The mean nearest-neighbour distance and shear modulus of 10 crystals of two elements are given in the table. All of them were obtained from calculations with SevenNet-l3i5 in SevenNet 0.13.0.

\begin{tabular}{lrrr}
\hline
crystal & structure & mean nearest-neighbour distance (Å) & shear modulus (GPa) \\
\hline
Li5Bi & R32 & 3.0404 & 8.44 \\
Sn2Te5 & C2/m & 2.9479 & 7.05 \\
Sb5As3 & R3m & 2.7830 & 16.43 \\
Al3Co & Cu3Au type & 2.6768 & 45.90 \\
CuIr & R-3m & 2.6655 & 74.77 \\
CuI & wurtzite & 2.6184 & 13.66 \\
Co4Ir & C2/m & 2.4949 & 104.78 \\
Co3Cu5 & P2/m & 2.4824 & 58.74 \\
TmN & rock salt & 2.4053 & 124.02 \\
Si11C & P3m1 & 2.2428 & 46.53 \\
\hline
\end{tabular}

Of the crystals in the table, TmN has the highest shear modulus (124.02 GPa) and Sn2Te5 the lowest shear modulus (7.05 GPa). On the whole, the shear modulus goes down as the mean nearest-neighbour distance goes up: where the mean nearest-neighbour distance is larger, the shear modulus is mostly lower.

Compare Co4Ir with Si11C: the mean nearest-neighbour distance is 2.4949 Å for Co4Ir and 2.2428 Å for Si11C, so Co4Ir has the larger mean nearest-neighbour distance. Even so, its shear modulus of 104.78 GPa is higher than the 46.53 GPa of Si11C. A further case is Al3Co compared with CuI. Its mean nearest-neighbour distance is larger, 2.6768 Å rather than 2.6184 Å, while its shear modulus is higher, 45.90 GPa rather than 13.66 GPa.